### Computed mean nearest-neighbour distance, density and formation energy across crystals of space group C2/m

Here we look at 10 crystals of space group C2/m. Their mean nearest-neighbour distance, density and formation energy were calculated in SevenNet with SevenNet-0, and the table below shows the results. Only the mean atomic mass stands apart here, as it is obtained from the formula and not from the calculations.

```
crystal      mean nearest-neighbour distance (Å)  density (g/cm³)  formation energy (eV/atom)  mean atomic mass (u)
Bi4AsTe4I                                 3.0865             7.18                     -0.2264                 154.8
Sc3InN4                                   2.2535             5.39                     -1.4208                  38.2
Zr3TiNb2N6                                2.1965             7.09                     -1.4635                  49.3
ScInO3                                    2.0704             5.28                     -2.5259                  41.6
Ta8Nb2C5                                  2.1926            13.30                     -0.6110                 112.9
Al5NiCu2Rh2                               2.4576             6.18                     -0.6327                  52.7
KNa3Se2                                   2.9322             2.43                     -1.0249                  44.3
ZrNbW2C4                                  2.1967            11.01                     -0.3445                  75.0
ZrTiSi4                                   2.5278             4.46                     -0.6080                  41.9
Ga2InN3                                   2.1413             7.33                      0.0663                  49.4
```

If you plot the density against the mean atomic mass, most points follow a rising trend, so a higher mean atomic mass usually means a higher density. You can see an exception in KNa3Se2 and Sc3InN4: KNa3Se2 has the higher mean atomic mass of the two, 44.3 u compared with 38.2 u, and still its density (2.43 g/cm³) is lower than that of Sc3InN4 (5.39 g/cm³). Why is KNa3Se2 less dense than Sc3InN4 despite its heavier atoms? Its atoms each take up 30.35 Å³, whereas those of Sc3InN4 need only 11.77 Å³, and since density equals mean atomic mass over volume per atom, that is what decides the comparison. The density ranges from 2.43 g/cm³ for KNa3Se2 up to 13.30 g/cm³ for Ta8Nb2C5. The 3 crystals that contain niobium have a mean density of 10.47 g/cm³, while the others average 5.46 g/cm³.